The table lists the Debye temperature and bulk modulus of 17 crystals of three elements, all calculated with HSE06 in VASP.

```
crystal	elastic Debye temperature (K)	bulk modulus (GPa)
AlCuSe2 (I-42d)	301	70.9
KTaO3 (cubic perovskite)	627	214.2
Mg2TeS (Cm)	249	45.3
CsPbBr3 (cubic perovskite)	131	19.7
Cd2TeS (I-42d)	189	48.4
ZrSiSe4 (I4_1/amd)	306	72.4
Rb2PtCl6 (Fm-3m)	144	11.6
NbRuAs (half-Heusler)	397	211.6
AlCuTe2 (I-42d)	245	53.6
Ga2SiSe (I-42d)	339	61.8
AgGaS2 (P3m1)	238	78.3
NaBeBi (P6_3/mmc)	231	32.4
MgCdSe2 (P-4m2)	217	49.8
CuScO2 (R-3m)	469	146.3
MgSnAs2 (I-42d)	265	54.0
B2AsN (P-4m2)	955	225.3
KTaO3 (Cmmm)	451	149.8
```

On the whole, the Debye temperature is higher where the bulk modulus is higher, although the rule is not strict. Not every pair fits, however. Compared with Ga2SiSe, AgGaS2 has the higher bulk modulus, 78.3 GPa against 61.8 GPa, and still its Debye temperature of 238 K is lower than the 339 K of Ga2SiSe.

Cd2TeS and NaBeBi likewise break the trend: Cd2TeS has the higher bulk modulus (48.4 GPa against 32.4 GPa), yet its Debye temperature of 189 K is lower than the 231 K found for NaBeBi. Averaged over the 3 crystals that contain oxygen, the bulk modulus comes to 170.1 GPa. For the remaining crystals the mean is 73.9 GPa.